What follows is a table of substitution energy and distance to the site's neighbours for 18 point defects in crystals that contain selenium, computed with PET-OMAD-S in UPET 0.3.1.

```
crystal      crystal structure                             defect  substitution energy (eV)  mean distance to neighbours (Å)
Ti2SeS                    Imm2         Pb-doped, cell of 32 atoms                     4.527                           2.7413
HfTiSe4                      –  Sb-doped, sheet, cell of 36 atoms                     3.647                           2.7247
Zn2Cd4Se3S3               P3m1          P-doped, cell of 36 atoms                     2.038                           2.4574
Ge2SeS3                      –   P-doped, sheet, cell of 36 atoms                     1.478                           2.3859
Pb3Se2S                 I4/mmm          P-doped, cell of 30 atoms                     1.355                           2.8838
ScZrAgSe4                 Imma         Te-doped, cell of 56 atoms                     0.824                           2.8147
GaInCuAgSe4                I-4         Tl-doped, cell of 32 atoms                     0.824                           2.6941
Ta4SeS                    P4mm          P-doped, cell of 24 atoms                     0.596                           2.5475
Zn3CdSe4                 P-43m         In-doped, cell of 32 atoms                     0.457                           2.6016
Zn3SeS2                   Imm2         Cd-doped, cell of 30 atoms                     0.455                           2.5358
Cu2SeBr                    R3m          S-doped, cell of 28 atoms                     0.171                           2.1838
PbSe2                   I4/mcm          S-doped, cell of 24 atoms                     0.030                           2.2490
NiSe2                     Pa-3          S-doped, cell of 24 atoms                     0.025                           2.3629
Pb2SeS                    R-3m         Al-doped, cell of 28 atoms                    -0.310                           2.5708
TiSe                 NiAs type          S-doped, cell of 36 atoms                    -0.731                           2.4728
ScGe2SbSe5                   –  Cd-doped, sheet, cell of 36 atoms                    -0.741                           2.8469
InCuSe2                  I-42d          Y-doped, cell of 32 atoms                    -2.312                           2.7104
Cu2ZnSnSe4                 I-4          Y-doped, cell of 32 atoms                    -2.572                           2.6902
```

The highest substitution energy in the table belongs to Pb-doped Ti2SeS at 4.527 eV, and the lowest to Y-doped Cu2ZnSnSe4 at -2.572 eV. In this table, substitution energy and distance to the site's neighbours don't appear to be related in any clear way. Defect energies are for the neutral state, taking the pure elements as the source and sink of atoms.